### The change in volume per atom and distance to the site's neighbours of point defects in crystals that contain tellurium

The following table contains the change in volume per atom and distance to the site's neighbours of 11 point defects in crystals that contain tellurium. These values were obtained by calculation with PET-MAD-S 1.6, run in UPET.

| crystal | crystal structure | defect | change in volume (%) | mean distance to neighbours (Å) |
|---|---|---|---|---|
| InTe | I4/mcm | 25% Se, +1% biaxial strain in the (001) plane | -1.93 | 2.630 |
| Cu2HgSnTe4 | I-42m | Zn-doped, cell of 32 atoms | -1.36 | 2.692 |
| PdTe | NiAs type | Se-doped, cell of 32 atoms | -0.84 | 2.763 |
| AlAgTe2 | R-3m | Sb-doped, cell of 28 atoms | -0.53 | 2.841 |
| GaIn3Te4 | P-1 | Cd-doped, cell of 32 atoms | -0.46 | 3.053 |
| SnPb3Te3Se | P4/mmm | Sb-doped, cell of 32 atoms | -0.30 | 3.154 |
| Mg2BeCd2Te5 | R3m | Sb-doped, cell of 30 atoms | 0.07 | 2.697 |
| Cu2HgSiTe4 | I-42m | Al-doped, cell of 32 atoms | 0.37 | 2.612 |
| HgZnTe2 | R3m | Al-doped, cell of 28 atoms | 0.84 | 2.683 |
| Cd4Te3Se | R3m | Sb-doped, cell of 32 atoms | 1.14 | 2.742 |
| SnPbTeS | R3m | I-doped, cell of 28 atoms | 2.48 | 3.375 |

The largest distance to the site's neighbours in the table was that of I-doped SnPbTeS (3.375 Å), and the smallest was that of Al-doped Cu2HgSiTe4 (2.612 Å). Within this table, the distance to the site's neighbours showed no consistent dependence on the change in volume per atom. Averaged over the 3 crystals that contain tin, the distance to the site's neighbours was 3.074 Å, and over the remaining ones 2.753 Å.